This table gives densities of states near the Fermi level for 17 crystals of space group Pmn2_1. None of these values are measured. They come from LDA calculations carried out in GPAW 26.7.0. Before these calculations, the structures were relaxed with a different method, PBE. The mean atomic mass in the table is not a result of the calculations. It follows directly from the formula.

```json
[
  {"crystal": "MnCoB2", "mean atomic mass (u)": 33.9, "DOS within 0.2 eV of the Fermi level (states/eV per atom)": 0.585},
  {"crystal": "CoAuSi2", "mean atomic mass (u)": 78.0, "DOS within 0.2 eV of the Fermi level (states/eV per atom)": 0.349},
  {"crystal": "TiCu2Mo", "mean atomic mass (u)": 67.7, "DOS within 0.2 eV of the Fermi level (states/eV per atom)": 1.133},
  {"crystal": "CoIrSi2", "mean atomic mass (u)": 76.8, "DOS within 0.2 eV of the Fermi level (states/eV per atom)": 0.417},
  {"crystal": "ZrPtSi2", "mean atomic mass (u)": 85.6, "DOS within 0.2 eV of the Fermi level (states/eV per atom)": 0.280},
  {"crystal": "PtIrSi2", "mean atomic mass (u)": 110.9, "DOS within 0.2 eV of the Fermi level (states/eV per atom)": 0.137},
  {"crystal": "NiAuSi2", "mean atomic mass (u)": 78.0, "DOS within 0.2 eV of the Fermi level (states/eV per atom)": 0.355},
  {"crystal": "NiIrGe2", "mean atomic mass (u)": 99.0, "DOS within 0.2 eV of the Fermi level (states/eV per atom)": 0.200},
  {"crystal": "CoSbS", "mean atomic mass (u)": 70.9, "DOS within 0.2 eV of the Fermi level (states/eV per atom)": 0.210},
  {"crystal": "NiPdSi2", "mean atomic mass (u)": 55.3, "DOS within 0.2 eV of the Fermi level (states/eV per atom)": 0.266},
  {"crystal": "GaNi2As", "mean atomic mass (u)": 65.5, "DOS within 0.2 eV of the Fermi level (states/eV per atom)": 0.393},
  {"crystal": "TiPtSi2", "mean atomic mass (u)": 74.8, "DOS within 0.2 eV of the Fermi level (states/eV per atom)": 0.380},
  {"crystal": "PdIrSi2", "mean atomic mass (u)": 88.7, "DOS within 0.2 eV of the Fermi level (states/eV per atom)": 0.192},
  {"crystal": "HfPtSi2", "mean atomic mass (u)": 107.4, "DOS within 0.2 eV of the Fermi level (states/eV per atom)": 0.303},
  {"crystal": "IrRuSi2", "mean atomic mass (u)": 87.4, "DOS within 0.2 eV of the Fermi level (states/eV per atom)": 0.336},
  {"crystal": "NiPdGe2", "mean atomic mass (u)": 77.6, "DOS within 0.2 eV of the Fermi level (states/eV per atom)": 0.284},
  {"crystal": "CoNiB2", "mean atomic mass (u)": 34.8, "DOS within 0.2 eV of the Fermi level (states/eV per atom)": 0.468}
]
```

Crystals with a higher density of states near the Fermi level mostly have a lower mean atomic mass, though this is a tendency and not a strict rule. Compare NiAuSi2 with NiPdSi2. Although NiAuSi2 has the higher density of states near the Fermi level (0.355 states/eV per atom versus 0.266 states/eV per atom), its mean atomic mass of 78.0 u is higher than the 55.3 u of NiPdSi2. Likewise, IrRuSi2 has a higher density of states near the Fermi level than CoSbS (0.336 states/eV per atom and 0.210 states/eV per atom), but its mean atomic mass is higher than that of CoSbS: 87.4 u for IrRuSi2 compared with 70.9 u for CoSbS. The density of states near the Fermi level is highest for TiCu2Mo (1.133 states/eV per atom) and lowest for PtIrSi2 (0.137 states/eV per atom). The series TiPtSi2 0.380 states/eV per atom, ZrPtSi2 0.280 states/eV per atom, HfPtSi2 0.303 states/eV per atom replaces one element by the next one down its group each time. The density of states near the Fermi level does not follow a steady trend along it.